**Volume per atom and formation energy across crystals that contain boron**

Below are 13 crystals that contain boron with their volume per atom and formation energy, calculated with r2SCAN+D4 using VASP 6.6.1.

```
crystal   structure  volume per atom (Å³)  formation energy (eV/atom)
LiBO2         I-42d                   7.1                       −2.64
AgBO2         I-42d                   9.2                       −1.62
GaBN2         P-4m2                   8.4                       −0.73
InB3N4        P-43m                   8.0                       −0.36
B6P            R-3m                   8.6                       −0.33
GaBP2         P-4m2                  15.5                       −0.28
B12AsP          R3m                   8.9                       −0.27
AlB2AsP2      I-4m2                  14.9                       −0.26
B6As           R-3m                   9.2                       −0.21
GaBAs2        P-4m2                  17.8                       −0.09
GaBAsP         P3m1                  16.7                       −0.05
GaBSb2        P-4m2                  23.0                        0.20
InB3Sb4       P-43m                  21.9                        0.47
```

By volume per atom, GaBSb2 comes out on top with 23.0 Å³ and LiBO2 at the bottom with 7.1 Å³. As a rule, a higher formation energy comes with a larger volume per atom here, with some exceptions. Compare B6P and AgBO2. The formation energy is −0.33 eV/atom for B6P and −1.62 eV/atom for AgBO2, so B6P has the higher formation energy. Still, its volume per atom of 8.6 Å³ is smaller than the 9.2 Å³ of AgBO2. In the table, 5 crystals contain gallium. Their mean volume per atom is 16.3 Å³, compared with 11.0 Å³ for the rest.